For 8 crystals that contain lithium, the table gives the effective hole mass and band gap as calculated with LDA in Quantum ESPRESSO. The structures come from a prior relaxation with PBEsol.

| crystal | hole mass (mₑ) | band gap (eV) |
|---|---|---|
| LiScSe2 (P-6m2) | 0.6 | 0.577 |
| LiScSeS (P-6m2) | 0.6 | 0.719 |
| Li3P (P6/mmm) | 0.7 | 0.861 |
| Li3N (P6/mmm) | 1.3 | 1.128 |
| LiO (P6_3/mmc) | 2.6 | 2.120 |
| Li2TaNbO6 (R-3) | 1.7 | 2.821 |
| LiAlO2 (P4_12_12) | 2.5 | 4.630 |
| Li3Al2GaO6 (C2/m) | 1.3 | 5.196 |

Li3Al2GaO6 has the largest band gap in the table (5.196 eV), and LiScSe2 has the smallest band gap (0.577 eV). The band gap mostly increases along with the effective hole mass: a larger effective hole mass usually comes with a larger band gap. LiO departs from this trend: its effective hole mass is larger than that of Li3Al2GaO6 (2.6 mₑ against 1.3 mₑ), yet its band gap is smaller (2.120 eV against 5.196 eV).

The band gaps obtained with LDA usually fall short of measured values.